## Band gap and effective electron mass of crystals that contain oxygen

This table gives calculated band gap and effective electron mass for 10 crystals that contain oxygen. The method is PBEsol, and the calculations were done in Quantum ESPRESSO. Relaxation of the structures was done earlier, using PBE. Unlike the other columns, the mean atomic mass needs no calculation. The formula fixes it.

```
crystal    structure  band gap (eV)  electron mass (mₑ)  mean atomic mass (u)
TiO2           Fd-3m            3.2               0.942                 26.62
SnSiO4         F-43m            2.8               0.468                 35.13
AlGaCu2O4       P2/m            1.2               0.542                 35.97
SrTiO3          P4mm            1.8               0.585                 36.70
LaYAl2O6         R32            4.5               1.279                 37.78
CaSc2HfO6         R3            4.4               2.274                 40.45
K6IBrO2       P4/mmm            0.9               0.331                 47.34
ZnCdSn2O6         Cm            0.8               0.171                 51.12
CsReO4      I4_1/amd            4.2               2.497                 63.85
LiTa2AuO6         R3            1.4               0.838                 66.18
```

At one end of the band gap column stands LaYAl2O6 with 4.5 eV. At the other end stands ZnCdSn2O6 with 0.8 eV. Crystals with a larger band gap tend to have a larger effective electron mass as well. Not every crystal fits. SnSiO4 has the larger band gap (2.8 eV, against 1.4 eV for LiTa2AuO6) but the smaller effective electron mass (0.468 mₑ, against 0.838 mₑ).

Calculated band gaps from PBEsol are typically below the measured ones. Calculations of this kind do not show whether all of these crystals can be made. Some of them exist only on paper.